The table lists the calculated density of states near the Fermi level, Fermi velocity and mean nearest-neighbour distance of 8 crystals of space group Fm-3m, obtained with WC in GPAW.

| crystal | DOS within 0.2 eV of the Fermi level (states/eV per atom) | mean Fermi velocity (×10⁵ m/s) | mean nearest-neighbour distance (Å) |
|---|---|---|---|
| Na3Cd | 0.45 | 8.18 | 3.34 |
| Si3Sn | 0.54 | 12.74 | 2.85 |
| Ag3Sn | 0.22 | 11.67 | 2.88 |
| Na3Hg | 0.42 | 7.96 | 3.30 |
| Ni3Sn | 0.68 | 4.75 | 2.54 |
| LaMg3 | 0.52 | 5.39 | 3.22 |
| Li3La | 1.23 | 2.03 | 3.22 |
| Na3Au | 0.29 | 8.01 | 3.14 |

Across the table, the mean nearest-neighbour distance gives no clear indication of the density of states near the Fermi level. Of all entries, Na3Cd has the largest mean nearest-neighbour distance and Ni3Sn the smallest mean nearest-neighbour distance, with 3.34 Å and 2.54 Å.